### Films that contain tellurium: ionisation energy and band gap

This table gives the ionisation energy and band gap of 10 films that contain tellurium. The figures were calculated, using LDA within GPAW 26.7.0. Structural relaxation was carried out earlier with HSE06 and not repeated for these calculations.

| crystal | crystal structure | film | ionisation energy (eV) | band gap (eV) |
|---|---|---|---|---|
| TeO2(100) | P2_12_12_1 | 10.7 Å | 6.92 | 2.73 |
| SrGeTeO6(11-20) | P312 | 5.1 Å | 6.20 | 2.13 |
| Zn2BeTeSe2(11-20) | P3m1 | 9.9 Å | 5.77 | 1.74 |
| Sc2TeS2(010) | Immm | 12.6 Å | 5.65 | 1.03 |
| ZnAlSbTe(11-20) | R3m | 6.5 Å | 5.25 | 0.66 |
| Ga2GeTe(110) | I-42d | 4.2 Å | 5.23 | 1.08 |
| Ag2SnTe2Se(010) | Cmc2_1 | 13.4 Å | 5.09 | 0.24 |
| Sn2Te5(100) | C2/m | 11.7 Å | 4.78 | 0.76 |
| In2GeTe(110) | I-42d | 9.0 Å | 4.71 | 0.76 |
| Pb3TeSe2(110) | P2/m | 11.4 Å | 4.70 | 0.46 |

There is a tendency, rather than a strict rule, for a higher ionisation energy to accompany a larger band gap. Compare Ag2SnTe2Se(010) with In2GeTe(110). The ionisation energy is 5.09 eV for Ag2SnTe2Se(010) and 4.71 eV for In2GeTe(110), so Ag2SnTe2Se(010) has the higher ionisation energy, but its band gap is smaller: 0.24 eV against 0.76 eV. Of the crystals listed, TeO2(100) has the largest band gap (2.73 eV) and Ag2SnTe2Se(010) the smallest (0.24 eV).